Crystals with the Heusler structure: calculated density and volume per atom

We compute the density and volume per atom of 10 crystals with the Heusler structure with PBEsol, using VASP, and collect the results in the table below. The mean atomic mass column reflects the composition only and is not a result of the calculations.

| crystal | mean atomic mass (u) | density (g/cm³) | volume per atom (Å³) |
|---|---|---|---|
| AlFe2Si | 42 | 6.47 | 10.7 |
| LiZn2Ni | 49 | 6.75 | 12.1 |
| GaNi2Cu | 63 | 9.24 | 11.3 |
| HfFe2C | 76 | 11.65 | 10.8 |
| LiIn2Sn | 89 | 6.12 | 24.1 |
| GaFe2Au | 95 | 11.76 | 13.4 |
| Ni2AuGe | 97 | 12.39 | 13.0 |
| CdRh2Sn | 109 | 11.26 | 16.1 |
| LuInAg2 | 126 | 10.72 | 19.6 |
| ZnCuPt2 | 130 | 15.94 | 13.5 |

The largest volume per atom belongs to LiIn2Sn (24.1 Å³) and the smallest volume per atom to AlFe2Si (10.7 Å³). A larger volume per atom mostly goes with a higher mean atomic mass in this set. Compared with ZnCuPt2, LiIn2Sn has a larger volume per atom (24.1 Å³ against 13.5 Å³), yet a lower mean atomic mass (89 u against 130 u), contrary to the trend.